**Work function and surface energy in films with (001) faces**

For 12 films with (001) faces, work function and surface energy were calculated with PBE, using SIESTA. The table gives the results.

\begin{tabular}{lrrrr}
\hline
crystal & crystal structure & film & work function (eV) & surface energy (J/m²) \\
\hline
NiRuSiGe(001) & P2\_1 & 4.8 Å & 4.609 & 1.65 \\
Al4Ni(001) & I4/m & 3.9 Å & 3.868 & 1.08 \\
NiAsSe(001) & P2\_13 & 5.9 Å & 4.813 & 0.57 \\
Co2SiGe(001) & P2\_1 & 13.6 Å & 4.294 & 1.90 \\
TaAsP(001) & P2/m & 4.0 Å & 4.200 & 1.98 \\
CoIrSiGe(001) & P2\_1 & 4.8 Å & 4.492 & 1.30 \\
CuAuSn2(001) & Pnnm & 4.4 Å & 4.223 & 0.80 \\
Ca2InN(001) & Cmcm & 10.0 Å & 2.669 & 0.68 \\
HfPdSi(001) & Pnma & 3.8 Å & 3.289 & 2.28 \\
Ti2Sb(001) & I4/mmm & 22.2 Å & 3.279 & 0.97 \\
NiH(001) & rock salt & 9.3 Å & 4.593 & 1.45 \\
NiPdSi2(001) & P2\_1/m & 11.9 Å & 4.468 & 1.78 \\
\hline
\end{tabular}

Here the surface energy varies without a clear connection to the work function. Similar work function does not mean similar surface energy. For Co2SiGe(001) and CuAuSn2(001), the work function is 4.294 eV and 4.223 eV, the surface energy 1.90 J/m² and 0.80 J/m².